Crystals that contain tin: density, volume per atom, maximum zone-centre phonon frequency without LO shift and minimum optical phonon frequency

VASP calculations at the r2SCAN+rVV10 level were carried out for 7 crystals that contain tin, and the resulting density, volume per atom, maximum zone-centre phonon frequency without LO shift and minimum optical phonon frequency are tabulated below.

```
crystal          density (g/cm³)  volume per atom (Å³)  max. phonon at Γ, no LO shift (cm⁻¹)  min. optical phonon at Γ (cm⁻¹)
HgSnS2 (R3m)                 6.2                25.854                                 306.3                               21
SnSeS (P-3m1)                5.2                24.640                                 332.9                               25
PtSnS4 (P-3m1)               5.8                20.952                                 363.5                               28
SnTe (R3m)                   6.4                32.170                                  70.3                               45
SiGeSn2 (P-4m2)              5.1                27.787                                 347.1                               61
SnPbO2 (P4mm)                8.2                18.172                                 457.4                              102
MgSnN2 (P3m1)                5.1                13.948                                 670.3                              134
```

Where the volume per atom is larger, the maximum zone-centre phonon frequency without LO shift is, as a rule, lower. An exception is formed by SiGeSn2 and HgSnS2: the volume per atom of SiGeSn2 (27.787 Å³) is larger than that of HgSnS2 (25.854 Å³), yet its maximum zone-centre phonon frequency without LO shift (347.1 cm⁻¹) is higher than that of HgSnS2 (306.3 cm⁻¹).